Using VASP with SCAN, I calculated the electron affinity and ionisation energy of 7 sheets that contain sulfur, as listed below. The geometries came from an earlier relaxation with PBEsol.

| crystal | electron affinity (eV) | ionisation energy (eV) |
|---|---|---|
| GeS | 3.173 | 4.6 |
| SnS | 2.987 | 4.6 |
| W2MoS6 | 4.029 | 6.0 |
| ZrPtSn2S8 | 5.358 | 6.8 |
| Hf2Sn2Se5S3 | 6.213 | 6.3 |
| HfSnSeS3 | 6.282 | 6.4 |
| HfSnS4 | 6.240 | 6.9 |

There was a general tendency for a larger electron affinity to go with a higher ionisation energy. This did not hold for Hf2Sn2Se5S3 compared with ZrPtSn2S8. With a larger electron affinity of 6.213 eV against 5.358 eV, Hf2Sn2Se5S3 still had a lower ionisation energy, 6.3 eV against 6.8 eV. Averaged over the 3 crystals that contain hafnium, the ionisation energy was 6.5 eV. For the others the mean was 5.5 eV.